For 16 films with (100) faces, we calculated the surface energy and mean nearest-neighbour distance with PBE, using the unnamed code. The results are collected in the table below.

| crystal | crystal structure | film | surface energy (J/m²) | mean nearest-neighbour distance (Å) |
|---|---|---|---|---|
| GaIn4As5(100) | Imm2 | 4.3 Å | 0.4 | 2.553 |
| SrCa5(100) | C2/m | 6.5 Å | 0.4 | 3.786 |
| Cu3SbSe4(100) | I-42m | 14.3 Å | 0.5 | 2.416 |
| Al5GaAs6(100) | C2/m | 20.0 Å | 0.5 | 2.606 |
| CoCu2O3(100) | Pmmn | 7.6 Å | 0.5 | 1.861 |
| CaMn5S6(100) | C2/m | 5.5 Å | 0.7 | 2.353 |
| ZrGeTe(100) | P4/nmm | 3.8 Å | 0.7 | 2.741 |
| Ag3Pd(100) | I4/mmm | 10.3 Å | 1.0 | 2.841 |
| Sr2ZrSnO6(100) | P4/mbm | 11.6 Å | 1.0 | 2.134 |
| HfO2(100) | Pca2_1 | 5.3 Å | 1.1 | 1.999 |
| LaGa2Ni(100) | Cmmm | 10.7 Å | 1.2 | 2.614 |
| LaCu2Si2(100) | I4/mmm | 6.2 Å | 1.4 | 2.543 |
| NiPdSi2(100) | Pmn2_1 | 10.1 Å | 1.5 | 2.317 |
| TiAl2(100) | Cmmm | 7.9 Å | 1.7 | 2.754 |
| ZrTi2O(100) | Cmmm | 7.0 Å | 1.8 | 2.144 |
| TaMo(100) | Cmmm | 8.1 Å | 3.2 | 2.673 |

Within this table, the surface energy and the mean nearest-neighbour distance show no clear relation. The mean nearest-neighbour distance ranges from 1.861 Å for CoCu2O3(100) to 3.786 Å for SrCa5(100).